For 7 point defects in crystals that contain oxygen, the table gives the maximum atomic spin moment and defect formation energy as calculated with PBEsol in VASP 6.6.1.

| crystal | crystal structure | defect | max. spin moment of an atom (μB) | defect formation energy (eV) |
|---|---|---|---|---|
| ZnSnO3 | R32 | Zn-on-Sn antisite, cell of 40 atoms | 0.19 | 4.02 |
| ZrHfO4 | C2/m | Hf vacancy, cell of 35 atoms | 0.64 | 18.29 |
| Al3InO6 | Cm | Al vacancy (site 1 of 3), cell of 29 atoms | 0.54 | 11.61 |
| NaNiO2 | C2/m | O vacancy, cell of 35 atoms | 0.94 | 2.33 |
| BaTiO3 | P4mm | Ti vacancy, cell of 39 atoms | 0.47 | 14.49 |
| KTaO3 | cubic perovskite | Ta vacancy, cell of 34 atoms | 0.40 | 18.64 |
| HfTiO4 | Pc | H interstitial, cell of 25 atoms | 0.40 | 0.96 |

We find no clear link between maximum atomic spin moment and defect formation energy in these data. The table places the Ta vacancy in KTaO3 at one end of the defect formation energy range, with 18.64 eV, and the H interstitial in HfTiO4 at the other, with 0.96 eV.

All defects here carry no charge. We take their energies for atoms exchanged with the pure elements.